## Mean nearest-neighbour distance and electron affinity of films that contain carbon

Below are the mean nearest-neighbour distance and electron affinity for 12 films that contain carbon. All values were calculated with PBEsol using Quantum ESPRESSO 7.5.

| crystal | crystal structure | film | mean nearest-neighbour distance (Å) | electron affinity (eV) |
|---|---|---|---|---|
| KLaC2O6(010) | C2/m | 10.1 Å | 1.533 | 2.8 |
| SiC(010) | Cm | 4.3 Å | 1.705 | 4.8 |
| In2CS(11-20) | R3m | 5.7 Å | 2.232 | 4.4 |
| GeSnPbC(11-20) | P3m1 | 4.0 Å | 2.231 | 4.1 |
| TiC(110) | zinc blende | 8.3 Å | 1.980 | 3.4 |
| VInC2(10-10) | P6_3mc | 8.9 Å | 1.945 | 4.9 |
| BaCO3(100) | C2/m | 6.7 Å | 1.553 | 1.5 |
| SrMg4PbC2O2(11-20) | – | 8 Å, Pb at the surface | 2.114 | 3.4 |
| BaCSNCl(010) | P2_1/m | 4.6 Å | 1.939 | 2.3 |
| CsRb3CuIrC4(11-20) | P3m1 | 10.9 Å | 2.082 | 1.3 |
| NbSiC2(11-20) | R3m | 6.4 Å | 1.887 | 4.1 |
| Al4C3(11-20) | R-3m | 6.7 Å | 1.952 | 3.4 |

- For the mean nearest-neighbour distance, the extremes are In2CS(11-20) at 2.232 Å and KLaC2O6(010) at 1.533 Å.
- Comparing the mean nearest-neighbour distance with the electron affinity does not reveal any clear pattern here.
- VInC2(10-10) and Al4C3(11-20) have nearly the same mean nearest-neighbour distance (1.945 Å and 1.952 Å), but clearly different values of electron affinity: 4.9 eV and 3.4 eV.